Results for crystals that contain titanium: mean nearest-neighbour distances

The table below lists the mean nearest-neighbour distances of 9 crystals that contain titanium, calculated with r2SCAN+rVV10 in the unnamed code. The mean atomic mass needs no calculation, since it follows from the formula alone.

```
crystal    structure  mean nearest-neighbour distance (Å)  mean atomic mass (u)
TiGeO4         F-43m                               1.7410                  30.7
PbTiO3          Amm2                               1.9816                  60.6
TiIr3     Cu3Au type                               2.7154                 156.1
TiSi2           Cmcm                               2.4861                  34.7
KLaTiO4       P4/nmm                               2.1150                  41.4
TiV2WO10      Pmn2_1                               1.7364                  35.3
TiPt       CsCl type                               2.7286                 121.5
TiMo3Te8       P-6m2                               2.7348                 113.0
TiGe2O6         C222                               1.7388                  32.1
```

TiMo3Te8 has the largest mean nearest-neighbour distance in the table, at 2.7348 Å, whereas the smallest mean nearest-neighbour distance belongs to TiV2WO10, at 1.7364 Å. On the whole, the mean atomic mass is higher where the mean nearest-neighbour distance is larger. TiGeO4 and TiV2WO10 go against this tendency. The mean nearest-neighbour distance is larger for TiGeO4 (1.7410 Å) than for TiV2WO10 (1.7364 Å), whereas the mean atomic mass of TiGeO4, 30.7 u, is lower than that of TiV2WO10, 35.3 u.